# Computed defect formation energy and maximum atomic spin moment of point defects in crystals that contain nickel

For 14 point defects in crystals that contain nickel, the following table gives the defect formation energy and maximum atomic spin moment. These values come from calculations with PBEsol, carried out in VASP 6.6.1.

| crystal | crystal structure | defect | defect formation energy (eV) | max. spin moment of an atom (μB) |
|---|---|---|---|---|
| Al4CoNiRh2 | P4/mmm | Al vacancy, cell of 31 atoms | 2.57 | 0.00 |
| KNiPS4 | P4_2/mnm | K vacancy, cell of 27 atoms | 3.09 | 0.18 |
| NiCu | P4/mmm | Ni-on-Cu antisite, cell of 32 atoms | 0.04 | 0.36 |
| LiNiSO | P3m1 | O vacancy, cell of 35 atoms | 2.24 | 0.38 |
| FeNiB2 | C2/m | Fe-on-Ni antisite, cell of 24 atoms | −0.41 | 0.76 |
| AlCoNi | P3m1 | Ni-on-Co antisite, cell of 27 atoms | −0.25 | 1.04 |
| CsNiCl3 | P6_3/mmc | Cs vacancy, cell of 29 atoms | 4.20 | 1.28 |
| Mg3NiF8 | P2/m | F vacancy (site 3 of 4), cell of 23 atoms | 4.45 | 1.39 |
| MgNiO2 | R-3m | O vacancy, cell of 27 atoms | 4.02 | 1.52 |
| CoNiCu | P3m1 | Co-on-Ni antisite, cell of 27 atoms | 0.04 | 1.64 |
| NiP2O6 | C2/c | Ni vacancy (site 2 of 2), cell of 35 atoms | 3.56 | 1.80 |
| CoNiPt | P3m1 | Co-on-Pt antisite, cell of 27 atoms | −0.01 | 1.82 |
| FeNi | R-3m | Ni-on-Fe antisite, cell of 32 atoms | −0.18 | 2.50 |
| Cr2NiO4 | spinel | O interstitial, cell of 29 atoms | 0.48 | 2.62 |

The defect formation energy ranges from −0.41 eV for the Fe-on-Ni antisite in FeNiB2 up to 4.45 eV for the F vacancy in Mg3NiF8, so these two crystals mark the lowest and the highest defect formation energy in the table. Knowing the defect formation energy of a crystal in this table tells us little about its maximum atomic spin moment, since the two are not related in any evident way.